This table gives calculated density and mean nearest-neighbour distance for 10 crystals of space group P3m1. The method is rVV10, and the program is the unnamed code. The mean atomic mass in the table follows from the formula alone and needs no calculation.

```
crystal        mean atomic mass (u)  density (g/cm³)  mean nearest-neighbour distance (Å)
MoSnTe4                      120.84             6.71                                2.907
Nb2W2Te4Se3S                 111.07             7.57                                2.654
TaWSe2S2                      97.81             7.84                                2.514
GaGe2SbTe2Se3                 92.10             5.69                                2.846
GaInGe2Se5                    80.52             5.50                                2.740
In2NCl                        69.77             4.78                                2.483
Ga2NCl                        47.23             3.93                                2.246
SrSiP2                        44.41             2.71                                2.395
Ge5C7                         37.27             5.19                                1.825
Al2NCl                        25.86             2.29                                2.178
```

The largest mean nearest-neighbour distance belongs to MoSnTe4 (2.907 Å), the smallest mean nearest-neighbour distance to Ge5C7 (1.825 Å). In general, the mean atomic mass is higher where the mean nearest-neighbour distance is larger, though not in every case. Compare GaGe2SbTe2Se3 with Nb2W2Te4Se3S: a larger mean nearest-neighbour distance for GaGe2SbTe2Se3 (2.846 Å against 2.654 Å) comes with a lower mean atomic mass (92.10 u against 111.07 u). Changing one element down its group gives the series Al2NCl 2.178 Å, Ga2NCl 2.246 Å, In2NCl 2.483 Å, in which the mean nearest-neighbour distance rises at each step.